Table of formation energy and mean nearest-neighbour distance: crystals that contain tin

The formation energy and mean nearest-neighbour distance of 11 crystals that contain tin were computed with MACE 0.3.16, using MACE-MPA-0+D3(BJ), and are shown in the following table. One column, the mean atomic mass, comes from the formula rather than from the calculations.

| crystal | formation energy (eV/atom) | mean atomic mass (u) | mean nearest-neighbour distance (Å) |
|---|---|---|---|
| GeSn2Se6 (P-31m) | -0.33 | 87 | 2.626 |
| Sn3Se2S4 (P3m1) | -0.50 | 71 | 2.610 |
| Li2SnS2O (P1) | -1.30 | 35 | 2.115 |
| Hf4TiSnS12 (P-1) | -1.43 | 70 | 2.504 |
| MgZn2Sn3O6 (Pm) | -1.52 | 51 | 2.035 |
| Sr6GeSnO2 (P4/mmm) | -1.61 | 75 | 2.729 |
| Ti2SnPbO6 (I4mm) | -2.51 | 52 | 1.978 |
| HfSi2SnO8 (I-4m2) | -2.88 | 40 | 1.715 |
| Sr2ZrSnO6 (P4mm) | -2.95 | 48 | 2.219 |
| Hf2SiSnO8 (I-4m2) | -2.98 | 53 | 1.847 |
| Sr2HfSnO6 (Fm-3m) | -3.06 | 57 | 2.215 |

As a rule, the mean nearest-neighbour distance is larger where the mean atomic mass is higher, though the rule is not strict. One exception is Hf2SiSnO8. Its mean atomic mass is higher than that of Li2SnS2O (53 u against 35 u), and still its mean nearest-neighbour distance, at 1.847 Å, is smaller than that of Li2SnS2O, at 2.115 Å.

Likewise, Ti2SnPbO6 does not follow the tendency when set beside Sr2ZrSnO6. Although Ti2SnPbO6 has a higher mean atomic mass than Sr2ZrSnO6 (52 u and 48 u), its mean nearest-neighbour distance is smaller, at 1.978 Å against 2.219 Å for Sr2ZrSnO6. No crystal in the table exceeds the mean nearest-neighbour distance of Sr6GeSnO2, which is 2.729 Å, and none falls below that of HfSi2SnO8, which is 1.715 Å.